Films that contain rubidium: mean nearest-neighbour distance, electron affinity, minimum direct gap and ionisation energy

This page collects the calculated mean nearest-neighbour distance, electron affinity, minimum direct gap and ionisation energy of 10 films that contain rubidium, obtained with r2SCAN in the unnamed plane-wave code.

| crystal | crystal structure | film | mean nearest-neighbour distance (Å) | electron affinity (eV) | minimum direct gap (eV) | ionisation energy (eV) |
|---|---|---|---|---|---|---|
| RbF(001) | rock salt | 14.4 Å | 2.79 | 0.35 | 5.7 | 6.06 |
| RbKY2F8(11-20) | – | 8 Å, Rb at the surface | 2.26 | 0.68 | 7.2 | 7.91 |
| Rb2K3Cl5(110) | – | 11 Å, Rb at the surface | 3.14 | 0.74 | 5.1 | 5.80 |
| RbCl(001) | rock salt | 16.7 Å | 3.29 | 0.84 | 5.5 | 6.31 |
| RbSrCO3F(11-20) | P-6m2 | 5.3 Å | 1.84 | 1.18 | 4.2 | 5.39 |
| Rb2Se(110) | antifluorite | 11.5 Å | 3.41 | 1.43 | 2.1 | 3.44 |
| RbBrO3(11-20) | R3m | 12.3 Å | 1.92 | 2.28 | 4.6 | 6.87 |
| RbPb2AsBr2(11-20) | P-6m2 | 4.3 Å | 2.96 | 2.87 | 1.7 | 4.46 |
| RbSbF6(11-20) | R-3 | 15.5 Å | 2.02 | 3.96 | 6.2 | 10.18 |
| Rb2SiI5Br(100) | I4mm | 15.8 Å | 2.86 | 5.24 | 0.7 | 5.95 |

On the whole, the minimum direct gap is larger where the ionisation energy is higher. RbBrO3(11-20) goes against this: its ionisation energy is higher than that of RbF(001) (6.87 eV against 6.06 eV), yet its minimum direct gap is smaller (4.6 eV against 5.7 eV). RbSbF6(11-20) tops the table in ionisation energy with 10.18 eV, while Rb2Se(110) is at the bottom with 3.44 eV. The ionisation energy of RbF(001) and of Rb2SiI5Br(100) is almost equal, 6.06 eV and 5.95 eV, yet the minimum direct gap differs clearly, 5.7 eV against 0.7 eV.